Using VASP and MS-B86bl, we determined the density and lattice parameter a of 10 crystals of space group P4/mmm. The table summarizes these results. The column for mean atomic mass followed from the composition alone and did not depend on the calculations.

| crystal | density (g/cm³) | a (Å) | mean atomic mass (u) |
|---|---|---|---|
| SrMgO2 | 4.140 | 3.45 | 36.0 |
| SrCaO2 | 4.087 | 3.58 | 39.9 |
| SrCdO2 | 6.146 | 3.55 | 58.0 |
| BaSrO2 | 5.363 | 3.83 | 64.2 |
| AlInSe2 | 5.400 | 4.03 | 74.9 |
| Ti2TaMo3 | 9.756 | 3.18 | 94.1 |
| TaNb2Mo3 | 10.953 | 3.21 | 109.1 |
| TiTa | 10.836 | 3.28 | 114.4 |
| TaW2Mo3 | 14.521 | 3.17 | 139.4 |
| AgPt | 15.843 | 2.75 | 151.5 |

Crystals with a larger lattice parameter a mostly showed a lower density. One deviation concerned AlInSe2 and SrMgO2. Although AlInSe2 had the larger lattice parameter a, with 4.03 Å against 3.45 Å, its density (5.400 g/cm³) was higher than that of SrMgO2 (4.140 g/cm³). The mean lattice parameter a was 3.60 Å among the 4 crystals that contain oxygen and 3.27 Å among the others. The calculations placed AlInSe2 at the top of the range in lattice parameter a, with 4.03 Å, and AgPt at the bottom, with 2.75 Å.